**Results for crystals that contain selenium: formation energy, volume per atom and density**

Below, the formation energy, volume per atom and density are listed for 12 crystals that contain selenium. These values were obtained from calculations with PBE+D3(BJ) in VASP.

```
crystal        structure  formation energy (eV/atom)  volume per atom (Å³)  density (g/cm³)
GeSe2               Ibam                     -0.1807                 28.10              4.5
Ga2In2TeSeS2        P31m                     -0.4524                 26.74              5.0
Ge2Sn2TeSe3S4       P3m1                     -0.2614                 22.72              5.3
Zr2TiSe5S             Cm                     -1.3048                 22.68              5.3
Bi2PSe3             P3m1                     -0.1812                 25.69              7.4
ReMoSe2S2             Cm                     -0.5528                 18.31              7.6
W2SeS3             P-6m2                     -0.8400                 17.99              8.4
TaNbW2Se7S            Pm                     -0.7187                 20.23              8.4
Pt3Se4S2              R3                     -0.3988                 18.94              9.4
ReW3Se7S            P3m1                     -0.4800                 19.34              9.5
W4Te5Se3              Pm                     -0.1901                 22.99              9.7
Pt4Te4Se3S          P3m1                     -0.3750                 21.36             10.1
```

The formation energy and the volume per atom broadly rise together: the crystals with a higher formation energy mostly have a larger volume per atom. An exception is seen with Pt3Se4S2 and Zr2TiSe5S: Pt3Se4S2 has the higher formation energy (-0.3988 eV/atom against -1.3048 eV/atom), yet its volume per atom (18.94 Å³) is smaller than that of Zr2TiSe5S (22.68 Å³). The tendency is also broken by Ge2Sn2TeSe3S4 and Ga2In2TeSeS2. Although a higher formation energy is found for Ge2Sn2TeSe3S4 (-0.2614 eV/atom, compared with -0.4524 eV/atom for Ga2In2TeSeS2), its volume per atom, 22.72 Å³, is smaller than the 26.74 Å³ of Ga2In2TeSeS2.